# Formation energy and transverse speed of sound of crystals that contain selenium

The table below lists the formation energy and transverse speed of sound of 15 crystals that contain selenium, calculated with MACE-MPA-0 in MACE.

| crystal | formation energy (eV/atom) | transverse speed of sound (km/s) |
|---|---|---|
| Ca4Se3O (Pm-3m) | -2.05 | 3.124 |
| LaSe (rock salt) | -2.01 | 2.258 |
| Ba2ScNbSe6 (Fm-3m) | -1.41 | 1.667 |
| Li8SeS3 (Pm-3m) | -1.32 | 3.916 |
| Zr5Se3S (Cm) | -1.19 | 2.532 |
| Zn3Cd3SeS5 (P3m1) | -0.68 | 2.096 |
| Zn6TeSe4S (P3m1) | -0.68 | 2.190 |
| Al4FeHgSe8 (F-43m) | -0.63 | 2.056 |
| Zn2Be3CdTe3Se3 (P31m) | -0.55 | 2.371 |
| Zn6Te5Se (P31m) | -0.53 | 2.001 |
| InCuSeS (Pmm2) | -0.47 | 2.011 |
| ZnAg2SiSe4 (I-4) | -0.40 | 1.614 |
| Al3InSe4 (Pm-3m) | -0.39 | 2.155 |
| Ge2Sn2TeSe3 (Cm) | -0.29 | 1.516 |
| Hg3Te2Se (P3m1) | -0.19 | 1.382 |

- Where a crystal has a higher formation energy than another, its transverse speed of sound is in most cases lower.
- A counterexample is given by Zn2Be3CdTe3Se3 and Ba2ScNbSe6. Although Zn2Be3CdTe3Se3 has the higher formation energy (-0.55 eV/atom against -1.41 eV/atom), a higher transverse speed of sound is obtained for it (2.371 km/s against 1.667 km/s).
- The lowest formation energy is obtained for Ca4Se3O (-2.05 eV/atom) and the highest formation energy for Hg3Te2Se (-0.19 eV/atom).
- When only the 5 crystals that contain tellurium are considered, the mean formation energy is -0.45 eV/atom. The rest average -1.05 eV/atom.

Not all of these crystals are necessarily accessible in practice. Such calculations cannot show this, and some of the structures are hypothetical.